For this exercise we took 11 films that contain aluminium and calculated their surface energy, net spin moment per atom and work function with PBE, using VASP. The results are in the table.

<table>
<tr><th>crystal</th><th>crystal structure</th><th>film</th><th>surface energy (J/m²)</th><th>net moment per atom (μB)</th><th>work function (eV)</th></tr>
<tr><td>Al2CoRh(110)</td><td>P4/mmm</td><td>10.4 Å</td><td>1.95</td><td>0.1</td><td>4.8</td></tr>
<tr><td>AlFe2W(110)</td><td>Heusler</td><td>8.3 Å</td><td>2.42</td><td>0.2</td><td>4.9</td></tr>
<tr><td>LaCeAl2Si2(010)</td><td>Imm2</td><td>4.3 Å</td><td>1.17</td><td>0.2</td><td>3.1</td></tr>
<tr><td>Al2CoCuRu2(100)</td><td>Cmmm</td><td>8.2 Å</td><td>2.12</td><td>0.3</td><td>4.6</td></tr>
<tr><td>AlCo(11-20)</td><td>R-3m</td><td>8.1 Å</td><td>1.81</td><td>0.4</td><td>4.1</td></tr>
<tr><td>AlCoCu(11-20)</td><td>P3m1</td><td>5.3 Å</td><td>1.46</td><td>0.4</td><td>4.2</td></tr>
<tr><td>AlFe(110)</td><td>CsCl type</td><td>10.2 Å</td><td>1.94</td><td>0.6</td><td>4.6</td></tr>
<tr><td>Mn2AlB2(100)</td><td>Cmmm</td><td>7.2 Å</td><td>3.11</td><td>0.6</td><td>4.5</td></tr>
<tr><td>MnAlGe(100)</td><td>P4/nmm</td><td>9.7 Å</td><td>1.37</td><td>0.8</td><td>4.6</td></tr>
<tr><td>MnAlCoCu(110)</td><td>P4mm</td><td>6.3 Å</td><td>1.59</td><td>1.1</td><td>4.6</td></tr>
<tr><td>AlFeCo2(110)</td><td>P4/mmm</td><td>6.1 Å</td><td>2.16</td><td>1.3</td><td>4.8</td></tr>
</table>

In this set of crystals, the work function told us little about the net spin moment per atom. We saw no clear pattern between them. The net spin moment per atom was largest for AlFeCo2(110) at 1.3 μB and smallest for Al2CoRh(110) at 0.1 μB.